## Crystals of space group R-3m, with calculated density, formation energy and mean nearest-neighbour distance

For 8 crystals of space group R-3m, the density, formation energy and mean nearest-neighbour distance were calculated with PET-OMat-S, using UPET. The results are given in the following table.

| crystal | density (g/cm³) | formation energy (eV/atom) | mean nearest-neighbour distance (Å) |
|---|---|---|---|
| W4Mo | 17.15 | -0.008 | 2.75 |
| NiPt | 15.65 | -0.065 | 2.63 |
| TaAlW2Mo4 | 12.43 | -0.068 | 2.73 |
| CrWN2 | 11.53 | -0.199 | 2.09 |
| SnPb | 8.98 | 0.033 | 3.46 |
| MgPbSe2 | 6.38 | -0.865 | 2.87 |
| Zn2SeS | 5.58 | -0.439 | 2.61 |
| LiSbTe2 | 5.54 | -0.447 | 3.05 |

In general, the density is higher where the formation energy is higher. SnPb and NiPt do not follow the tendency. The formation energy is 0.033 eV/atom for SnPb and -0.065 eV/atom for NiPt, so higher for SnPb, while the density of SnPb (8.98 g/cm³) is lower than that of NiPt (15.65 g/cm³). Of all entries, SnPb has the highest formation energy (0.033 eV/atom) and MgPbSe2 the lowest (-0.865 eV/atom).